**Calculated volume per atom and density of crystals that contain selenium**

Listed here are the volume per atom and density of 16 crystals that contain selenium, as obtained from PBEsol calculations run in VASP 6.6.1. One column, the mean atomic mass, comes from the formula rather than from the calculations.

```
crystal       structure  volume per atom (Å³)  mean atomic mass (u)  density (g/cm³)
FeCu3Se2S2         Cmm2                 19.11                  58.6              5.1
BeSe4S              I-4                 21.09                  59.5              4.7
Zn3CdSe8            R-3                 21.16                  78.4              6.1
Ti2TaVSe8          Cmm2                 21.68                  79.9              6.1
Li2Ga2Se3S           Cm                 21.96                  52.8              4.0
AgPSe              Pnma                 22.01                  72.6              5.5
LaCrSe3            R-3c                 22.25                  85.6              6.4
Zn3CdTeSe3           Cm                 25.15                  84.1              5.6
Sn2Se3S            R-3m                 25.61                  84.4              5.5
TaNbSe8I           I422                 25.81                  93.9              6.0
Lu2GaInSe6        P-6m2                 26.34                 100.8              6.4
GeSb2Te2Se2         R3m                 26.42                 104.2              6.5
SbSe2              C2/c                 27.58                  93.2              5.6
ZnPb4Te4Se          R3m                 30.29                 148.4              8.1
Sn2Pb8Te5Se5         Cm                 30.40                 146.4              8.0
KScPb2Se6          Amm2                 32.36                  97.2              5.0
```

On the whole, a larger volume per atom goes together with a higher mean atomic mass in this table. The tendency does not hold for Li2Ga2Se3S and BeSe4S. With 21.96 Å³ against 21.09 Å³, Li2Ga2Se3S has the larger volume per atom, but with 52.8 u against 59.5 u, its mean atomic mass is lower. We also find the tendency broken for AgPSe relative to Ti2TaVSe8. Even though the volume per atom of AgPSe is larger (22.01 Å³, against 21.68 Å³ for Ti2TaVSe8), the computed mean atomic mass of AgPSe, 72.6 u, is lower than the 79.9 u obtained for Ti2TaVSe8. The volume per atom ranges from 19.11 Å³ for FeCu3Se2S2 to 32.36 Å³ for KScPb2Se6.